This table reports calculated surface energy, mean nearest-neighbour distance, ionisation energy and minimum direct gap for 14 films with (11-20) faces. The calculations used PBEsol in the unnamed code.

```
crystal           crystal structure    film  surface energy (J/m²)  mean nearest-neighbour distance (Å)  ionisation energy (eV)  minimum direct gap (eV)
WSiC2(11-20)                   P3m1   4.6 Å                  2.270                               1.8753                     4.9                     0.28
AlGa2BAs4(11-20)               P3m1   7.7 Å                  0.478                               2.2790                     5.2                     1.30
TiO2(11-20)                  P6_222   6.7 Å                  0.548                               1.8082                     6.9                     2.77
KYF4(11-20)                    R-3m   6.0 Å                  0.402                               2.2188                     8.3                     6.38
SrTa2O6(11-20)                P-31m  10.6 Å                  0.928                               1.9727                     7.7                     4.21
Hg2SeS(11-20)                  P3m1  10.6 Å                  0.191                               2.5360                     5.5                     0.56
MgSiN2(11-20)                  P3m1   6.2 Å                  1.078                               1.7629                     5.0                     1.88
AlP(11-20)                 wurtzite  17.4 Å                  0.914                               2.3463                     5.7                     1.73
Mg2ZnCdO4(11-20)               P3m1   6.6 Å                  1.063                               1.9407                     5.8                     1.77
CdPbSeS(11-20)                  R3m   8.3 Å                  0.289                               2.5921                     5.3                     1.84
K2ZnCdBi2(11-20)              P-6m2   9.6 Å                  0.363                               2.9400                     3.9                     0.63
GeSnTe2(11-20)                  R3m   6.4 Å                  0.424                               2.7606                     4.6                     0.56
ScInS2(11-20)              P6_3/mmc   3.7 Å                  0.523                               2.5634                     5.4                     1.91
InHgPSe(11-20)                  R3m  10.5 Å                  0.426                               2.5188                     5.3                     0.77
```

The lowest surface energy in the table is that of Hg2SeS(11-20) (0.191 J/m²), and the highest surface energy is that of WSiC2(11-20) (2.270 J/m²). The data show a tendency for the surface energy to be lower in crystals whose mean nearest-neighbour distance is larger. The tendency does not hold for ScInS2(11-20) relative to KYF4(11-20): with 2.5634 Å against 2.2188 Å, ScInS2(11-20) has the larger mean nearest-neighbour distance, but its surface energy of 0.523 J/m² is higher than that of KYF4(11-20), 0.402 J/m². The 3 crystals that contain selenium have a mean surface energy of 0.302 J/m², the others one of 0.817 J/m².